**Calculated maximum atomic spin moment and gap between filled and empty levels of point defects in crystals that contain aluminium**

This step of the workflow collects the maximum atomic spin moment and gap between filled and empty levels of 10 point defects in crystals that contain aluminium, each calculated with PBE0 using VASP. Before these calculations, the structures had been relaxed with a different method, PBE.

| crystal | crystal structure | defect | max. spin moment of an atom (μB) | gap between filled and empty levels (eV) |
|---|---|---|---|---|
| AlAs | wurtzite | As vacancy, cell of 47 atoms | 0.13 | 1.325 |
| AlBN2 | R3m | B vacancy, cell of 27 atoms | 0.42 | 1.942 |
| AlP | I-4m2 | Ge-doped, −0.8% biaxial strain in the (001) plane, cell of 54 atoms | 0.23 | 0.910 |
| Ga3AlN4 | P3m1 | C-doped, cell of 32 atoms | 0.32 | 0.000 |
| Al3InO6 | R3 | 16.7% N | 0.56 | 3.259 |
| AlGaInP3 | Cm | Ga vacancy, cell of 35 atoms | 0.27 | 1.317 |
| AlInO3 | P6_3/mmc | F interstitial, cell of 31 atoms | 0.54 | 1.196 |
| AlN | wurtzite | Si-doped, cell of 36 atoms | 0.23 | 0.000 |
| Al4GaN5 | C2/m | N interstitial, cell of 31 atoms | 0.25 | 2.007 |
| Hf2VAlO8 | I-4 | Hf vacancy (site 1 of 2), cell of 23 atoms | 0.70 | 0.000 |

Among the crystals, 3 contain indium. Their mean gap between filled and empty levels is 1.924 eV, compared with 0.883 eV for the remaining ones. For these crystals, the maximum atomic spin moment does not follow the gap between filled and empty levels in any clear way.